### Calculated Poisson's ratio and volume per atom of crystals of two elements

Calculated values of Poisson's ratio and volume per atom are reported here for 16 crystals of two elements. They were obtained with MACE at the MACE-MPA-0 level.

\begin{tabular}{lrr}
\hline
crystal & Poisson's ratio & volume per atom (Å³) \\
\hline
Mg7Mn (Fm-3m) & 0.3033 & 21.5 \\
PdSi (Pnma) & 0.3166 & 14.7 \\
Cu2Mo (P6/mmm) & 0.3371 & 13.0 \\
RbF (P6\_3/mmc) & 0.4023 & 27.9 \\
Mn2Ni5 (Immm) & 0.2818 & 11.5 \\
Nb2W3 (Fmmm) & 0.3416 & 16.8 \\
LuMg2 (P6\_3/mmc) & 0.3745 & 25.4 \\
Mn3Fe5 (Im-3m) & 0.1955 & 11.2 \\
Co11Rh (Pmm2) & 0.2982 & 11.3 \\
Ni2Pd (I4/mmm) & 0.3117 & 12.5 \\
Ge3Sn5 (P-43m) & 0.3526 & 30.4 \\
Co3Rh (Cmmm) & 0.2700 & 12.0 \\
ScPd (CsCl type) & 0.3495 & 18.2 \\
VC (rock salt) & 0.2637 & 9.0 \\
NaH (rock salt) & 0.2118 & 14.4 \\
PtP2 (C2/c) & 0.2749 & 17.0 \\
\hline
\end{tabular}

As a rule, though not in every case, the Poisson's ratio is higher for crystals whose volume per atom is larger. A comparison of NaH and Co11Rh runs against this tendency. NaH has the larger volume per atom of the two (14.4 Å³ against 11.3 Å³), while its Poisson's ratio (0.2118) is lower than that of Co11Rh (0.2982).